This entry lists 11 crystals of space group P6_3/mcm together with their mean nearest-neighbour distances, which I obtained from PBE calculations in VASP. The mean atomic mass is determined by the formula and is not a computed result.

| crystal | mean nearest-neighbour distance (Å) | mean atomic mass (u) |
|---|---|---|
| La5Pb3 | 3.3399 | 165 |
| Zr5Bi3Sb | 2.9752 | 134 |
| Zr5Bi3As | 2.9077 | 129 |
| Zr5Bi3P | 2.8508 | 124 |
| Ta5Si3 | 2.6115 | 124 |
| Mg5Hg3 | 2.8647 | 90 |
| Ta5N6 | 2.1554 | 90 |
| Ba6GaN5 | 2.4806 | 80 |
| Ti5Sn3 | 2.7546 | 74 |
| Mo5Si3 | 2.5175 | 71 |
| Zr3Ti2Si3 | 2.7077 | 57 |

Crystals with a larger mean nearest-neighbour distance mostly have a higher mean atomic mass as well, though not without exceptions. Compare Zr3Ti2Si3 with Ta5N6: the first has the larger mean nearest-neighbour distance (2.7077 Å against 2.1554 Å) and still the lower mean atomic mass (57 u against 90 u). Mg5Hg3 and Ta5Si3 likewise break the pattern. Of the two, Mg5Hg3 has the larger mean nearest-neighbour distance, 2.8647 Å against 2.6115 Å for Ta5Si3. Even so, the mean atomic mass I obtained for Mg5Hg3, 90 u, is lower than the 124 u of Ta5Si3. The series Zr5Bi3P 2.8508 Å, Zr5Bi3As 2.9077 Å, Zr5Bi3Sb 2.9752 Å shows the mean nearest-neighbour distance rising with each heavier element of the group. The mean nearest-neighbour distance ranges from 2.1554 Å for Ta5N6 to 3.3399 Å for La5Pb3.